Crystals that contain niobium and their computed densities of states near the Fermi level

The values of densities of states near the Fermi level below were calculated, not measured. They cover 7 crystals that contain niobium and were obtained with PBEsol in VASP. The geometries used here were relaxed with LDA first. No calculation was needed for the mean atomic mass. The formula gives it.

```
crystal           mean atomic mass (u)  DOS within 0.2 eV of the Fermi level (states/eV per atom)
Nb2W3Mo2 (C2/m)                    133                                                      0.453
NbW2Mo3 (C2/m)                     125                                                      0.474
NbMo5 (Cmmm)                        95                                                      0.522
BaTaNb2O6 (Amm2)                    60                                                      0.325
NbWO4 (I-4m2)                       57                                                      0.223
TaNbAl6 (C2/m)                      54                                                      0.131
TiNbAl6 (C2/m)                      38                                                      0.323
```

The density of states near the Fermi level and the mean atomic mass tend to rise together. The tendency does not hold for NbMo5 and Nb2W3Mo2. NbMo5 has a higher density of states near the Fermi level (0.522 states/eV per atom vs. 0.453 states/eV per atom). Its mean atomic mass is nonetheless lower (95 u vs. 133 u). For the density of states near the Fermi level, TaNbAl6 marks the low end of the table and NbMo5 the high end. Averaged over the 3 crystals that contain molybdenum, the density of states near the Fermi level is 0.483 states/eV per atom. The remaining crystals give 0.251 states/eV per atom.